Mean nearest-neighbour distance and energy above the bulk for a set of sheets that contain zirconium

The following table presents calculated values of the mean nearest-neighbour distance and energy above the bulk for 8 sheets that contain zirconium. The calculations were performed in GPAW 26.7.0 with PBE+D3(BJ).

| crystal | form | mean nearest-neighbour distance (Å) | energy above the bulk (J/m²) |
|---|---|---|---|
| ZrTiTe4 | single layer | 2.799 | 0.608 |
| ZrPI | single layer | 2.700 | 0.479 |
| ZrHf2Se6 | 2 layers | 2.670 | 0.453 |
| ZrHfSnSe6 | single layer | 2.657 | 0.383 |
| Zr2TeSe2S | single layer | 2.649 | 0.430 |
| ZrHfTaSe6 | 2 layers | 2.631 | 0.527 |
| ZrHfP2Cl2 | 2 layers | 2.563 | 0.400 |
| ZrSnS4 | 3 layers | 2.555 | 0.372 |

The energy above the bulk and the mean nearest-neighbour distance tend to increase together: crystals with a higher energy above the bulk mostly show a larger mean nearest-neighbour distance. Compared with ZrHf2Se6, ZrHfTaSe6 has the higher energy above the bulk (0.527 J/m² against 0.453 J/m²) and nevertheless the smaller mean nearest-neighbour distance (2.631 Å against 2.670 Å), contrary to the tendency.